Calculated density of states near the Fermi level and change in volume per atom for point defects in crystals that contain tin

The table lists density of states near the Fermi level and change in volume per atom for 8 point defects in crystals that contain tin, calculated with GFN1-xTB in tblite.

```
crystal     crystal structure                      defect  DOS within 0.4 eV of the Fermi level (states/eV per atom)  change in volume (%)
Si4Ge3Sn                 P3m1  Pb-doped, cell of 32 atoms                                                      0.166                   0.6
Si2Ge5Sn                 P3m1  Tl-doped, cell of 32 atoms                                                      0.141                   0.6
Si6SnC                    R3m  Bi-doped, cell of 32 atoms                                                      0.295                   0.8
Si3Ge2SnC2               P3m1  In-doped, cell of 32 atoms                                                      0.100                  -1.1
Si4GeSnC4                P3m1   B-doped, cell of 30 atoms                                                      0.050                   1.1
Si3Ge6Sn                  R3m  Bi-doped, cell of 30 atoms                                                      0.169                   1.6
Ge7SnC4                  P3m1                     8.33% P                                                      0.096                   3.4
Si2Ge7Sn                  R3m                    16.7% Ga                                                      0.148                   0.7
```

The highest density of states near the Fermi level in the table belongs to Bi-doped Si6SnC (0.295 states/eV per atom), the lowest to B-doped Si4GeSnC4 (0.050 states/eV per atom). Within this set, there is no evident tendency linking density of states near the Fermi level with change in volume per atom.